**Table of band gaps for crystals that contain indium**

For 8 crystals that contain indium we calculated the band gaps with WC, using Quantum ESPRESSO, and the results are collected in the following table. The calculations start from structures that had already been relaxed with r2SCAN. Unlike the other columns, the mean atomic mass is not calculated here but taken from the formula.

\begin{tabular}{lrr}
\hline
crystal & band gap (eV) & mean atomic mass (u) \\
\hline
ScInN2 (Pmmn) & 1.69 & 46.95 \\
Sc3Al3In2N8 (Cm) & 1.84 & 34.84 \\
InAg3O2 (Pmma) & 0.00 & 78.40 \\
Ga2InAgS4 (I4/m) & 0.22 & 61.30 \\
AlGa4InP6 (P3m1) & 0.91 & 50.54 \\
InFe (P6/mmm) & 0.00 & 85.33 \\
InCu3O2 (Pmma) & 0.00 & 56.24 \\
InN (wurtzite) & 0.00 & 64.41 \\
\hline
\end{tabular}

- The 3 crystals that contain nitrogen have a mean band gap of 1.18 eV, the others one of 0.23 eV.
- Crystals with a higher mean atomic mass mostly have a smaller band gap.
- Not every pair fits. Ga2InAgS4 has a mean atomic mass of 61.30 u and InCu3O2 one of 56.24 u, so the mean atomic mass of Ga2InAgS4 is higher, but the band gap of Ga2InAgS4 is larger: 0.22 eV, compared with 0.00 eV for InCu3O2.